## Crystals of space group R3m that contain germanium, calculated lattice parameter a and density

The following lattice parameter a and density values were obtained from LAMMPS calculations with Tersoff. The set comprised 16 crystals of space group R3m that contain germanium. The mean atomic mass was not a result of the calculations. It followed from the chemical formula.

```json
[
  {"crystal": "Si3Ge4", "a (Å)": 3.9306, "mean atomic mass (u)": 53.54, "density (g/cm³)": 4.143},
  {"crystal": "Si5Ge9", "a (Å)": 3.9413, "mean atomic mass (u)": 56.72, "density (g/cm³)": 4.350},
  {"crystal": "Si9Ge5", "a (Å)": 3.8973, "mean atomic mass (u)": 43.99, "density (g/cm³)": 3.494},
  {"crystal": "Si7Ge3", "a (Å)": 3.8883, "mean atomic mass (u)": 41.45, "density (g/cm³)": 3.314},
  {"crystal": "Si3Ge7", "a (Å)": 3.9505, "mean atomic mass (u)": 59.27, "density (g/cm³)": 4.513},
  {"crystal": "Si3Ge", "a (Å)": 3.8800, "mean atomic mass (u)": 39.22, "density (g/cm³)": 3.155},
  {"crystal": "SiGe9", "a (Å)": 3.9836, "mean atomic mass (u)": 68.18, "density (g/cm³)": 5.066},
  {"crystal": "Si3Ge5", "a (Å)": 3.9400, "mean atomic mass (u)": 55.93, "density (g/cm³)": 4.299},
  {"crystal": "Si3Ge2", "a (Å)": 3.9031, "mean atomic mass (u)": 45.90, "density (g/cm³)": 3.627},
  {"crystal": "Si7Ge", "a (Å)": 3.8605, "mean atomic mass (u)": 33.65, "density (g/cm³)": 2.748},
  {"crystal": "Si9Ge", "a (Å)": 3.8567, "mean atomic mass (u)": 32.54, "density (g/cm³)": 2.665},
  {"crystal": "Si6Ge", "a (Å)": 3.8633, "mean atomic mass (u)": 34.45, "density (g/cm³)": 2.807},
  {"crystal": "SiGe3", "a (Å)": 3.9591, "mean atomic mass (u)": 61.49, "density (g/cm³)": 4.655},
  {"crystal": "Si11Ge3", "a (Å)": 3.8748, "mean atomic mass (u)": 37.63, "density (g/cm³)": 3.040},
  {"crystal": "Si4Ge", "a (Å)": 3.8722, "mean atomic mass (u)": 36.99, "density (g/cm³)": 2.994},
  {"crystal": "Si2Ge3", "a (Å)": 3.9359, "mean atomic mass (u)": 54.81, "density (g/cm³)": 4.227}
]
```

SiGe9 came out with the largest lattice parameter a, 3.9836 Å. At the other end, Si9Ge gave 3.8567 Å. Every crystal held the same position whether ordered by lattice parameter a or by density.